Calculated electron affinity and band gap for films that contain silicon

Using VASP 6.6.1 with rSCAN, electron affinity and band gap were calculated for 7 films that contain silicon. The table gives the results. Geometries come from an earlier relaxation with r2SCAN.

| crystal | crystal structure | film | electron affinity (eV) | band gap (eV) |
|---|---|---|---|---|
| Si2GeN4(010) | P2_1/m | 4.4 Å | 5.237 | 0.91 |
| SiGeO4(110) | C222_1 | 14.9 Å | 3.773 | 4.90 |
| Si3Sn(010) | Fmm2 | 4.8 Å, H-capped | 3.905 | 1.30 |
| ZrSiC2(11-20) | R3m | 9.9 Å | 2.793 | 0.95 |
| Mg2Si(311) | antifluorite | 11.4 Å | 3.625 | 0.16 |
| HfSiO4(010) | Cmmm | 13.1 Å | 5.381 | 2.19 |
| SiC(10-10) | wurtzite | 10.7 Å, H-capped | 2.017 | 3.15 |

At 5.381 eV, the electron affinity of HfSiO4(010) is the largest in the set, while SiC(10-10) sits at the bottom with 2.017 eV. Plotted against each other, electron affinity and band gap show no clear pattern for these crystals.